The transverse speed of sound, Poisson's ratio and longitudinal speed of sound of crystals of three elements from calculation

We calculated the transverse speed of sound, Poisson's ratio and longitudinal speed of sound of 7 crystals of three elements with rev-vdW-DF2 in VASP. The table collects the results. Mean atomic masses are taken from the formulas, not from the calculations.

| crystal | transverse speed of sound (km/s) | mean atomic mass (u) | Poisson's ratio | longitudinal speed of sound (km/s) |
|---|---|---|---|---|
| Ga2SeS (Cm) | 1.9 | 63 | 0.23 | 3.275 |
| AgAuS2 (C2/m) | 1.3 | 92 | 0.35 | 2.765 |
| Sn3Te2Se (P-3m1) | 2.1 | 115 | 0.24 | 3.648 |
| Ge2TeSe (P4/mmm) | 2.7 | 88 | 0.19 | 4.317 |
| ScHfN2 (P4/mmm) | 4.5 | 63 | 0.20 | 7.349 |
| Sb2Te3Se2 (Cm) | 1.2 | 112 | 0.25 | 2.109 |
| HgPbS2 (R3m) | 1.1 | 118 | 0.39 | 2.663 |

ScHfN2 has the highest transverse speed of sound in the table (4.5 km/s), and HgPbS2 has the lowest transverse speed of sound (1.1 km/s). Where the longitudinal speed of sound is higher, the transverse speed of sound is mostly higher as well.

Against this tendency, HgPbS2 has a higher longitudinal speed of sound than Sb2Te3Se2 (2.663 km/s and 2.109 km/s) and still a lower transverse speed of sound (1.1 km/s and 1.2 km/s). The mean transverse speed of sound is 1.4 km/s for the 3 crystals that contain sulfur and 2.6 km/s for the others.